Calculations with revPBE in GPAW supply the density of states near the Fermi level and work function of the 14 films with (001) faces gathered in the following table. Prior to the calculations, PBE was used to relax the crystal structures.

| crystal | crystal structure | film | DOS within 0.2 eV of the Fermi level (states/eV per atom) | work function (eV) |
|---|---|---|---|---|
| WGe2(001) | I4/mmm | 4.1 Å | 1.218 | 4.4 |
| TiGe2(001) | Fddd | 6.6 Å | 1.036 | 3.9 |
| TiSi2(001) | Fddd | 8.6 Å | 0.804 | 3.6 |
| HfSi(001) | Pnma | 7.9 Å | 0.748 | 3.9 |
| MoO2(001) | P4_2/mnm | 8.0 Å | 0.590 | 3.9 |
| In(001) | bcc | 11.5 Å | 0.543 | 3.7 |
| IrSi(001) | Pnma | 12.6 Å | 0.468 | 4.7 |
| Nb4AlTe8(001) | F-43m | 16.9 Å | 0.458 | 4.7 |
| Ti2NbN3(001) | I4/mmm | 19.4 Å | 0.449 | 3.0 |
| SnP(001) | rock salt | 11.2 Å | 0.437 | 4.4 |
| TiN(001) | rock salt | 6.4 Å | 0.400 | 2.7 |
| GaW4S8(001) | F-43m | 4.9 Å | 0.383 | 4.3 |
| YBi(001) | rock salt | 15.8 Å | 0.139 | 3.9 |
| YSb(001) | rock salt | 18.6 Å | 0.116 | 4.0 |

No clear connection between the density of states near the Fermi level and the work function appears in these data. For the 4 crystals that contain titanium, the work function averages 3.3 eV, whereas the other crystals average 4.2 eV.